# Exercise on crystals that contain boron: density and volume per atom

Using VASP 6.6.1 at the PBE level, we computed the density and volume per atom of 12 crystals that contain boron. The table collects these results. No calculation is behind the mean atomic mass. The formula of each crystal determines it.

```
crystal    structure  mean atomic mass (u)  density (g/cm³)  volume per atom (Å³)
Al3BSb2         Cmmm                    56              4.3                  21.6
AlIn2B2As       Immm                    59              5.0                  19.7
Zr2B          rutile                    64              5.7                  18.9
Zr3B           Pm-3n                    71              6.4                  18.3
HfB          WC type                    95             10.4                  15.1
BAs         P4_12_12                    43              5.1                  14.0
Si3B2         P6/mmm                    21              2.8                  12.5
HfB2          I4/mmm                    67              9.1                  12.2
Mn2B2S        P4/mmm                    33              4.6                  11.8
Al7BN8          P3m1                    19              3.2                  10.0
Al3BN2        P4/mmm                    20              3.5                   9.4
B5P            F-43m                    14              3.2                   7.3
```

The volume per atom is largest for Al3BSb2, at 21.6 Å³, and smallest for B5P, at 7.3 Å³. Compare the volume per atom with the mean atomic mass: where one is larger, the other is usually higher too. The tendency does not hold for Al3BSb2 and HfB. The volume per atom of Al3BSb2 is larger, 21.6 Å³ against 15.1 Å³, but its mean atomic mass, 56 u, is lower than that of HfB, 95 u. AlIn2B2As and Zr3B likewise do not follow the pattern, because AlIn2B2As combines the larger volume per atom (19.7 Å³ versus 18.3 Å³) with a mean atomic mass that is lower (59 u versus 71 u).